For 7 crystals that contain lutetium, the mean nearest-neighbour distance and bulk modulus were calculated with MACE-MPA-0+D3(BJ), using MACE, and are listed below. The mean atomic mass requires no calculation. It is fixed by the formula.

| crystal | mean atomic mass (u) | mean nearest-neighbour distance (Å) | bulk modulus (GPa) |
|---|---|---|---|
| LaLuO3 (C2/m) | 72 | 2.25 | 130 |
| LuYO3 (R3c) | 62 | 2.19 | 150 |
| Lu3YO6 (R3) | 71 | 2.18 | 157 |
| LaLuAl2O6 (P4/mmm) | 46 | 2.00 | 201 |
| LaLuTa2O8 (C2) | 67 | 1.98 | 154 |
| LaLuNb2O8 (C2) | 52 | 1.98 | 137 |
| Lu2Si2O7 (P2_1/m) | 47 | 1.72 | 124 |

- The bulk modulus is highest for LaLuAl2O6, at 201 GPa, and lowest for Lu2Si2O7, at 124 GPa.
- No consistent trend connects the mean nearest-neighbour distance with the bulk modulus here.
- For LaLuAl2O6 and LaLuTa2O8, the mean nearest-neighbour distance nearly coincides (2.00 Å, 1.98 Å), while the bulk modulus separates them (201 GPa, 154 GPa).

The calculations say nothing about whether every crystal here can be made. Some have so far existed only on paper.